A table of minimum direct gap, mean nearest-neighbour distance and electronic permittivity for crystals that contain chlorine

Below are the minimum direct gap, mean nearest-neighbour distance and electronic permittivity of 14 crystals that contain chlorine. None of these numbers comes from experiment. They were all calculated in VASP at the PBE level.

```
crystal             minimum direct gap (eV)  mean nearest-neighbour distance (Å)  electronic relative permittivity
Li4H3ClO3 (P2_1/m)                      4.7                               1.4599                             2.308
CsKAgSbCl6 (F-43m)                      2.4                               2.8979                             4.283
K2NaCl3 (P-3m1)                         5.0                               3.0438                             2.358
Cs3BrCl2 (Immm)                         4.5                               3.5450                             2.413
CsClO3 (R3m)                            5.4                               1.8690                             2.376
LiAg3Cl4 (P-43m)                        2.0                               2.4860                             3.335
ScClO (P4/nmm)                          4.2                               2.3651                             3.919
ZnSnCl6 (R-3)                           1.7                               2.4940                             4.299
BaCSNCl (P2_1/m)                        4.2                               2.0106                             3.317
Cs3BrCl2 (P-6m2)                        4.4                               3.5731                             2.433
Cs2TeCl6 (Fm-3m)                        2.9                               2.8505                             3.031
RbLaCl4 (R-3m)                          4.0                               2.9450                             2.952
SrMgCl4 (R-3m)                          4.3                               2.7089                             3.112
CaHCl (P4/nmm)                          3.9                               2.4996                             3.503
```

The minimum direct gap and the electronic permittivity tend to move in opposite directions in this table. A crystal with a larger minimum direct gap will most often have a lower electronic permittivity. A few may break the pattern. The trend does not hold for every pair. Compare ScClO with Cs2TeCl6. The minimum direct gap of ScClO is 4.2 eV, that of Cs2TeCl6 is 2.9 eV. But the electronic permittivity of ScClO is higher, at 3.919 against 3.031. We see the same kind of exception for CsClO3 and Li4H3ClO3. The minimum direct gap is larger for CsClO3 (5.4 eV) than for Li4H3ClO3 (4.7 eV). The electronic permittivity does not follow. It is higher for CsClO3 (2.376) than for Li4H3ClO3 (2.308). Which crystal has the highest electronic permittivity? It is ZnSnCl6, at 4.299. The lowest belongs to Li4H3ClO3, at 2.308.